### Point defects in crystals that contain tungsten: maximum shift of a host atom and density of states near the Fermi level

For 8 point defects in crystals that contain tungsten, the maximum shift of a host atom and density of states near the Fermi level were calculated with PBEsol using the unnamed plane-wave code. The results are given below.

| crystal | crystal structure | defect | max. shift of a host atom (Å) | DOS within 0.4 eV of the Fermi level (states/eV per atom) |
|---|---|---|---|---|
| WMo3 | P4/mmm | Mo-on-W antisite, cell of 32 atoms | 0.003 | 0.604 |
| TaWMo | I4mm | H interstitial, cell of 28 atoms | 0.053 | 0.413 |
| Ti5Ru4W | P4/mmm | Ti-on-W antisite, cell of 40 atoms | 0.022 | 0.515 |
| WP2 | C2/m | P interstitial, cell of 37 atoms | 0.890 | 0.302 |
| Ti4Al2WC3 | R3m | Al vacancy (next to 6 Al and 6 Ti), cell of 39 atoms | 0.030 | 0.448 |
| WMoB | P3m1 | B vacancy, cell of 26 atoms | 0.072 | 0.502 |
| WMoN2 | Pmm2 | N vacancy (next to 4 Mo and 2 W), cell of 31 atoms | 0.040 | 0.469 |
| WGe2 | I4/mmm | W vacancy, cell of 47 atoms | 0.062 | 0.225 |

Across the table, the density of states near the Fermi level generally falls as the maximum shift of a host atom rises. The tendency does not hold for the B vacancy in WMoB and the H interstitial in TaWMo. The maximum shift of a host atom of the B vacancy in WMoB is larger, 0.072 Å against 0.053 Å, but its density of states near the Fermi level, 0.502 states/eV per atom, is higher than that of the H interstitial in TaWMo, 0.413 states/eV per atom. The density of states near the Fermi level ranges from 0.225 states/eV per atom for the W vacancy in WGe2 to 0.604 states/eV per atom for the Mo-on-W antisite in WMo3.